What this table holds is the lattice parameter a, density of states near the Fermi level, Fermi velocity and formation energy of 6 crystals of the CdI2 type that contain tellurium. None of it is measured: every value comes from LDA calculations run in SIESTA 5.4.2.

| crystal | a (Å) | DOS within 0.2 eV of the Fermi level (states/eV per atom) | mean Fermi velocity (×10⁵ m/s) | formation energy (eV/atom) |
|---|---|---|---|---|
| IrTe2 | 3.92 | 0.583 | 5.896 | -0.08 |
| CoTe2 | 3.72 | 0.541 | 5.397 | -0.13 |
| TaTe2 | 3.64 | 0.574 | 5.457 | -0.27 |
| PtTe2 | 4.04 | 0.424 | 6.088 | -0.32 |
| RhTe2 | 3.89 | 0.552 | 6.358 | -0.32 |
| TiTe2 | 3.68 | 0.455 | 4.497 | -0.73 |

PtTe2 comes out with the largest lattice parameter a in the table, 4.04 Å, while TaTe2 has the smallest, 3.64 Å. Looking across the table, a larger lattice parameter a tends to come with a higher Fermi velocity. Compare IrTe2 with RhTe2. The lattice parameter a is larger for IrTe2 (3.92 Å against 3.89 Å), but the Fermi velocity of IrTe2 is lower (5.896 ×10⁵ m/s against 6.358 ×10⁵ m/s). Take CoTe2 3.72 Å, RhTe2 3.89 Å, IrTe2 3.92 Å: only one element changes, down its group, and the lattice parameter a climbs steadily along the way.